# Table of band gaps: crystals that contain calcium

Listed here are the band gaps of 12 crystals that contain calcium, as obtained from revTPSS calculations run in VASP. The calculations used structures that had first been relaxed with r2SCAN. Unlike the other columns, the mean atomic mass is taken from the formula, not from the calculations.

| crystal | band gap (eV) | mean atomic mass (u) |
|---|---|---|
| CaIn2 (P6_3/mmc) | 0.000 | 89.9 |
| SrCaTi2O6 (P4/mmm) | 1.964 | 31.9 |
| Ca3LaPb8 (P-4m2) | 0.000 | 159.7 |
| Ca5Ga2As6 (Pbam) | 0.165 | 60.7 |
| Ba3CaNb2O9 (P6_3/mmc) | 3.294 | 52.1 |
| Ca3Zr3In2C2 (P-4m2) | 0.000 | 64.8 |
| Ca3As2O8 (R-3m) | 4.294 | 30.6 |
| Ca3P2O8 (R-3m) | 5.756 | 23.9 |
| Ca2PdO3 (Immm) | 0.293 | 39.1 |
| CaAg (Cmcm) | 0.000 | 74.0 |
| CaVAsO6 (Cm) | 2.382 | 29.1 |
| CaPtO3 (Cmcm) | 1.352 | 56.6 |

If one sorts the crystals by mean atomic mass, the band gap mostly moves the other way: a higher mean atomic mass tends to come with a smaller band gap. The tendency does not hold for Ba3CaNb2O9 and SrCaTi2O6. With 52.1 u against 31.9 u, Ba3CaNb2O9 has the higher mean atomic mass, but with 3.294 eV against 1.964 eV, its band gap is larger. The mean band gap is 2.762 eV for the 7 crystals that contain oxygen and 0.033 eV for all others. Calculations of this kind do not show whether all of these crystals can be made, and some of them exist only on paper.